# Results for crystals that contain selenium: density and band gap

Below you find the density and band gap for 12 crystals that contain selenium. The numbers are calculated values. We used PBE+D3(BJ) in the unnamed code.

```
crystal            density (g/cm³)  band gap (eV)
TiWSe4 (P-6m2)                7.43           0.00
Re3WSe2S6 (P3m1)              8.53           0.00
P4SeS5 (Cm)                   3.16           0.00
Te7Se5 (P1)                   6.18           0.00
YVTe2Se2 (P-6m2)              6.04           0.00
Bi3AsTe3Se3 (R3m)             7.55           0.19
MoTeSe (P-3m1)                7.64           0.33
ZrHf2TeSeS4 (Cm)              6.03           0.35
HgPbTeSe (R3m)                7.22           0.64
As2SeS2 (Cm)                  4.56           0.74
WMo3Se8 (P-6m2)               7.73           0.75
Al3Ga5Se8 (P3m1)              4.50           1.02
```

A similar density does not mean a similar band gap. MoTeSe and WMo3Se8 show this: 7.64 g/cm³ and 7.73 g/cm³ for the density, but 0.33 eV and 0.75 eV for the band gap. Knowing the density of a crystal in this table does not tell you much about its band gap.